### The minimum direct gap and effective hole mass of crystals that contain silicon

Here we collect calculated values of the minimum direct gap and effective hole mass for 9 crystals that contain silicon. Every value comes from PBEsol calculations run in GPAW with local orbitals.

```json
[
  {"crystal": "Hf2SiSnO8", "structure": "I-4m2", "minimum direct gap (eV)": 3.4, "hole mass (mₑ)": 3.011},
  {"crystal": "TiSiC2", "structure": "P-4m2", "minimum direct gap (eV)": 0.4, "hole mass (mₑ)": 1.200},
  {"crystal": "SnSiO4", "structure": "C222_1", "minimum direct gap (eV)": 3.0, "hole mass (mₑ)": 3.508},
  {"crystal": "Si5Ge3", "structure": "Cm", "minimum direct gap (eV)": 0.8, "hole mass (mₑ)": 0.148},
  {"crystal": "Si2GeSnO8", "structure": "C2/m", "minimum direct gap (eV)": 2.3, "hole mass (mₑ)": 1.314},
  {"crystal": "Si3GeO8", "structure": "C2", "minimum direct gap (eV)": 4.9, "hole mass (mₑ)": 2.301},
  {"crystal": "ZrSi2GeO8", "structure": "C2/m", "minimum direct gap (eV)": 2.7, "hole mass (mₑ)": 1.484},
  {"crystal": "HfSi2GeO8", "structure": "C2/m", "minimum direct gap (eV)": 3.1, "hole mass (mₑ)": 1.468},
  {"crystal": "TiSiN2O", "structure": "Cc", "minimum direct gap (eV)": 2.4, "hole mass (mₑ)": 1.765}
]
```

The minimum direct gap and the effective hole mass tend to rise together: a larger minimum direct gap mostly goes with a larger effective hole mass. One case running against this is Si3GeO8, whose minimum direct gap (4.9 eV) exceeds that of SnSiO4 (3.0 eV) while its effective hole mass (2.301 mₑ) is smaller than that of SnSiO4 (3.508 mₑ). Of the crystals listed, Si3GeO8 has the largest minimum direct gap (4.9 eV) and TiSiC2 the smallest (0.4 eV).